Collected here are 9 crystals of two elements together with their density and volume per atom, as calculated in VASP 6.6.1 with PBE. Only the mean atomic mass is not a calculated result. It is obtained from the formula.

| crystal | structure | density (g/cm³) | mean atomic mass (u) | volume per atom (Å³) |
|---|---|---|---|---|
| AlC5 | P6/mmm | 2.5 | 15 | 9.5 |
| Ti2C5 | P-6m2 | 2.9 | 22 | 12.9 |
| K3Be | P-6m2 | 0.9 | 32 | 55.4 |
| PtB5 | P-62m | 7.8 | 42 | 8.8 |
| Sn3P4 | P4/mmm | 5.0 | 69 | 22.7 |
| Ta2H3 | R-3c | 13.9 | 73 | 8.7 |
| Sr3P | Cu3Au type | 3.6 | 73 | 33.7 |
| SbSe2 | fluorite | 5.7 | 93 | 27.4 |
| HfRe2 | P6/mmm | 15.6 | 184 | 19.5 |

Crystals with a higher mean atomic mass tend to have a higher density as well. Not every pair fits, however. Compared with PtB5, Sr3P has the higher mean atomic mass, 73 u against 42 u, and still its density of 3.6 g/cm³ is lower than the 7.8 g/cm³ of PtB5. Comparing Sr3P with PtB5, the heavier atoms of Sr3P would by themselves raise its density, but they occupy more room, 33.7 Å³ per atom against 8.8 Å³. As density is the mean atomic mass over the volume per atom, this difference in volume is what makes Sr3P the less dense of the two. Of the crystals in the table, HfRe2 has the highest density, at 15.6 g/cm³, while K3Be has the lowest, at 0.9 g/cm³.